Calculated lattice parameter a, density, minimum optical phonon frequency and maximum zone-centre phonon frequency without LO shift of crystals with the spinel structure

Calculated with PET-OMat-S in UPET 0.3.1, the lattice parameter a, density, minimum optical phonon frequency and maximum zone-centre phonon frequency without LO shift of 10 crystals with the spinel structure are set out below.

| crystal | a (Å) | density (g/cm³) | min. optical phonon at Γ (cm⁻¹) | max. phonon at Γ, no LO shift (cm⁻¹) |
|---|---|---|---|---|
| ZnCo2Te4 | 10.986 | 6.95 | 75 | 247.88 |
| Cr2NiSe4 | 10.296 | 5.82 | 87 | 264.46 |
| Sc2NiSe4 | 10.919 | 4.74 | 63 | 272.56 |
| ZnCr2S4 | 10.036 | 3.91 | 115 | 367.62 |
| Cr2CdS4 | 10.317 | 4.17 | 82 | 370.68 |
| MnIn2O4 | 9.176 | 5.99 | 80 | 551.96 |
| ZnIn2O4 | 9.053 | 6.43 | 76 | 554.33 |
| Ga2FeO4 | 8.528 | 5.55 | 126 | 668.31 |
| Mg2GeO4 | 8.347 | 4.23 | 197 | 716.91 |
| Al2NiO4 | 8.169 | 4.30 | 188 | 741.38 |

Where the minimum optical phonon frequency is higher, the lattice parameter a is generally smaller. Cr2NiSe4 is an exception: its minimum optical phonon frequency is higher than that of ZnIn2O4 (87 cm⁻¹ against 76 cm⁻¹), yet its lattice parameter a is larger (10.296 Å against 9.053 Å). At 197 cm⁻¹, the minimum optical phonon frequency of Mg2GeO4 is the highest in the table. The minimum optical phonon frequency of Sc2NiSe4, at 63 cm⁻¹, is the lowest. Averaged over the 5 crystals that contain oxygen, the minimum optical phonon frequency is 133 cm⁻¹. For the others the mean is 84 cm⁻¹.